## Properties of crystals of space group R3m: Debye temperature, longitudinal speed of sound, bulk modulus and elastic constant C11

The table lists the Debye temperature, longitudinal speed of sound, bulk modulus and elastic constant C11 of 13 crystals of space group R3m, as calculated with PET-OMAD-S in UPET 0.3.1.

```
crystal,elastic Debye temperature (K),longitudinal speed of sound (km/s),bulk modulus (GPa),C11 (GPa)
Hg5Te2Se3,131.57,2.777,45,66.86
ZnIn4As4S,236.74,4.030,55,91.33
Zn5Te3Se2,234.83,3.915,53,92.05
ZnSiBiAs,218.19,3.612,49,99.91
Ga5Sb2As2P,285.85,4.409,58,106.01
AlGa3InAs5,292.98,4.556,61,110.28
Ga5As2PN2,352.63,5.202,91,138.30
ZnCdO2,282.18,4.875,116,148.73
MgZnO2,467.34,6.625,129,207.32
ZrHfC,267.98,4.310,123,249.99
NbSnC2,368.49,5.825,158,252.13
Zr3HfWC5,598.57,6.973,246,457.98
HfVCN,610.56,6.863,267,485.63
```

The bulk modulus is highest for HfVCN and lowest for Hg5Te2Se3, with values of 267 GPa and 45 GPa respectively. Where the bulk modulus is higher, the elastic constant C11 is usually higher too. One exception is given by ZnIn4As4S and ZnSiBiAs, with values of bulk modulus of 55 GPa and 49 GPa and values of elastic constant C11 of 91.33 GPa and 99.91 GPa. Here the crystal with the higher bulk modulus, ZnIn4As4S, has the lower elastic constant C11.